Here we compare 16 crystals of three elements. For each, the table gives the Young's modulus and longitudinal speed of sound. These were calculated with PBEsol, using the unnamed plane-wave code.

```
crystal	Young's modulus (GPa)	longitudinal speed of sound (km/s)
In3Ru2Pb (Fmmm)	140	4.297
Cr2Pd5Pt (I4/mmm)	241	5.207
Si2GeSn (P31m)	112	5.514
SnPb3S4 (Pm-3m)	82	3.798
TiCo2Mo (Cmmm)	187	6.136
TiAl5Ru6 (Cmmm)	282	6.712
Zn3Te2Se (P3m1)	65	3.941
KCrS2 (R-3m)	93	5.834
Al5InAs6 (C222)	94	5.381
Ni5SiAs (P4/mmm)	203	6.125
YHf2B6 (R-3m)	508	7.630
LiGaO2 (P4_12_12)	103	5.922
HfMoN2 (Pnnm)	474	6.946
ScZnNi (Cmcm)	142	5.513
TaWMo2 (Cmm2)	316	5.467
AlIrO4 (I4_1md)	314	7.163
```

- Of all crystals in the table, YHf2B6 has the highest longitudinal speed of sound, at 7.630 km/s. The lowest longitudinal speed of sound belongs to SnPb3S4, at 3.798 km/s.
- A higher Young's modulus usually means a higher longitudinal speed of sound in this table. The link is a tendency, not an exact one.
- An exception appears with Cr2Pd5Pt and LiGaO2. Of the two, Cr2Pd5Pt has the higher Young's modulus: 241 GPa versus 103 GPa. Its longitudinal speed of sound, however, is lower: 5.207 km/s versus 5.922 km/s.
- TaWMo2 and AlIrO4 have nearly the same Young's modulus: 316 GPa and 314 GPa. Their longitudinal speed of sound differs clearly: 5.467 km/s against 7.163 km/s.